### Calculated formation energy, net spin moment per atom and volume per atom of crystals that contain manganese

For this exercise we take 9 crystals that contain manganese and tabulate their formation energy, net spin moment per atom and volume per atom, values that were calculated with PBE+U using VASP. Only the mean atomic mass does not stem from the calculations, since the formula already determines it.

```
crystal              mean atomic mass (u)  formation energy (eV/atom)  net moment per atom (μB)  volume per atom (Å³)
Mg2MnAlO5 (Ima2)                    23.39                      −2.770                      0.44                  10.6
Mn2Cr3O8 (P6_3mc)                   30.30                      −2.110                      1.23                  10.9
Mg3MnGe2O8 (P2_1/c)                 28.65                      −2.572                      0.36                  11.6
Na2Mn3SnO8 (Cmc2_1)                 32.68                      −1.943                      0.79                  12.0
MnZnSi2O6 (C2/c)                    27.25                      −2.723                      0.00                  12.1
CaMn2B2O6 (I4/mcm)                  24.32                      −2.573                      0.00                  12.6
BaYMn2O5 (P4/nmm)                   46.23                      −2.824                      0.00                  13.6
TiMnCo2F10 (P2_1/c)                 29.33                      −2.937                      0.07                  14.2
Gd3LuMn2Ga6 (C2/m)                  97.91                      −0.454                      0.00                  20.1
```

If we order the crystals by net spin moment per atom, the volume per atom mostly decreases along the list, so a larger net spin moment per atom tends to come with a smaller volume per atom. A case that runs against it is TiMnCo2F10, whose net spin moment per atom of 0.07 μB exceeds the 0.00 μB of MnZnSi2O6, while its volume per atom of 14.2 Å³ is larger than the value for MnZnSi2O6, 12.1 Å³.